## Density, volume per atom and formation energy across crystals of three elements

For 9 crystals of three elements I calculated the density, volume per atom and formation energy with PBEsol, using GPAW 26.7.0, and collected the results in the table below. The mean atomic mass isn't a calculated result. It follows directly from the chemical formula.

| crystal | density (g/cm³) | volume per atom (Å³) | formation energy (eV/atom) | mean atomic mass (u) |
|---|---|---|---|---|
| K2AgP (Cmcm) | 3.3 | 27.314 | -0.347 | 54.26 |
| HfTaSi2 (Pmmn) | 10.5 | 16.376 | -0.423 | 103.90 |
| TiNbGe2 (Pmmm) | 7.4 | 15.985 | -0.427 | 71.51 |
| NaLi3S6 (Cm) | 2.1 | 18.988 | -0.727 | 23.62 |
| Zn3CdS4 (P-43m) | 4.4 | 20.477 | -0.768 | 54.60 |
| ZnSn3O4 (Pm-3m) | 6.9 | 14.583 | -0.837 | 60.69 |
| LuTiB4 (Immm) | 7.7 | 9.609 | -0.870 | 44.35 |
| HfNb3N4 (Pm-3m) | 10.0 | 10.694 | -1.371 | 64.15 |
| CsInCl3 (cubic perovskite) | 3.8 | 30.719 | -1.489 | 70.82 |

If you sort by density, HfTaSi2 comes out on top with 10.5 g/cm³ and NaLi3S6 at the bottom with 2.1 g/cm³. There is a general tendency for the density to be lower when the volume per atom is larger, but it is a tendency, not a strict rule. Compare HfTaSi2 with ZnSn3O4. Although HfTaSi2 has the larger volume per atom, 16.376 Å³ against 14.583 Å³, its density of 10.5 g/cm³ is higher than that of ZnSn3O4, 6.9 g/cm³. HfTaSi2 is denser than ZnSn3O4 despite having the larger volume per atom. With a mean atomic mass of 103.90 u against 60.69 u, the heavier atoms explain the difference.